### Calculated transverse speed of sound, elastic constant C44 and band gap of crystals that contain nitrogen

Values of transverse speed of sound, elastic constant C44 and band gap are given for 7 crystals that contain nitrogen. All were calculated with r2SCAN in VASP.

```
crystal  structure  transverse speed of sound (km/s)  C44 (GPa)  band gap (eV)
ScGa2N3       P3m1                             3.626      38.78           2.38
ScIn3N4      Pm-3m                             3.921     137.43           0.61
Sc4AlN5       I4/m                             6.227     184.80           0.68
CaTaNO2     P4/mmm                             4.305     106.48           0.86
Sc4InN5       I4/m                             5.302     163.22           1.32
ZrHfN2      P4/mmm                             3.946     128.11           0.00
Al4CN2O      I-42m                             5.946     163.96           2.46
```

Between transverse speed of sound and band gap there is no evident correlation here. The largest band gap in the table belongs to Al4CN2O (2.46 eV), the smallest band gap to ZrHfN2 (0.00 eV).